The table reports formation energy and mean nearest-neighbour distance for 13 crystals that contain hafnium. These values were not measured but calculated, with r2SCAN+D3(BJ) in the unnamed code.

| crystal | formation energy (eV/atom) | mean nearest-neighbour distance (Å) |
|---|---|---|
| HfTeSe (C2/m) | −1.27 | 2.7361 |
| HfPtTe2Se2 (P2/m) | −0.77 | 2.6323 |
| ZrHf3TeSe3S4 (Cm) | −1.65 | 2.6041 |
| HfSn2Se2S4 (C2/m) | −0.89 | 2.5931 |
| HfPtSe4 (P2/m) | −0.91 | 2.5650 |
| Hf2SeS3 (P-3m1) | −1.80 | 2.5619 |
| Hf2WMoSe3S5 (Pm) | −1.09 | 2.4825 |
| ZrHfTi2S8 (P-1) | −1.72 | 2.4545 |
| Hf3CN2 (P-3m1) | −1.74 | 2.2558 |
| HfNb3N4 (I4/mmm) | −1.37 | 2.2097 |
| HfCdO3 (R-3) | −2.78 | 2.0761 |
| ZrHf2WO8 (P-4m2) | −3.20 | 2.0661 |
| MgHfSi2O7 (C2) | −3.28 | 1.6995 |

The formation energy is highest for HfPtTe2Se2 (−0.77 eV/atom) and lowest for MgHfSi2O7 (−3.28 eV/atom). Crystals with a higher formation energy tend to have a larger mean nearest-neighbour distance as well. One deviation is seen for HfNb3N4 compared with Hf2SeS3: the formation energy is higher for HfNb3N4 (−1.37 eV/atom) than for Hf2SeS3 (−1.80 eV/atom), whereas the mean nearest-neighbour distance of HfNb3N4 (2.2097 Å) is smaller than that of Hf2SeS3 (2.5619 Å). HfSn2Se2S4 and HfTeSe likewise run counter to the trend, since for HfSn2Se2S4 a higher formation energy (−0.89 eV/atom versus −1.27 eV/atom) is accompanied by a smaller mean nearest-neighbour distance (2.5931 Å versus 2.7361 Å). When the table is divided into the 3 crystals that contain oxygen and the others, mean formation energies of −3.09 eV/atom and −1.32 eV/atom are found, respectively.